Calculations with PBEsol in Quantum ESPRESSO gave the maximum shift of a host atom and gap between filled and empty levels shown here for 6 point defects in crystals that contain oxygen.

```
crystal,crystal structure,defect,max. shift of a host atom (Å),gap between filled and empty levels (eV)
LiNbO3,R3c,"Nb vacancy, cell of 39 atoms",0.64,0.00
ZrHf2TiO8,I-42m,"Hf vacancy, cell of 23 atoms",0.82,3.15
KTaO3,cubic perovskite,"Ta vacancy, cell of 34 atoms",0.18,0.00
BaTiO3,P4mm,"Ba vacancy, cell of 29 atoms",0.09,0.00
TiSiO4,F-43m,"Ti interstitial, cell of 25 atoms",0.75,0.16
Mg2CdO3,I4/mmm,"O vacancy (next to 1 Cd and 5 Mg), cell of 29 atoms",0.71,1.86
```

The table shows a tendency for the maximum shift of a host atom to be larger in crystals whose gap between filled and empty levels is larger. Against the trend, the O vacancy in Mg2CdO3, although its gap between filled and empty levels (1.86 eV) is larger than that of the Ti interstitial in TiSiO4 (0.16 eV), has a maximum shift of a host atom of 0.71 Å, which is smaller than the 0.75 Å of the Ti interstitial in TiSiO4.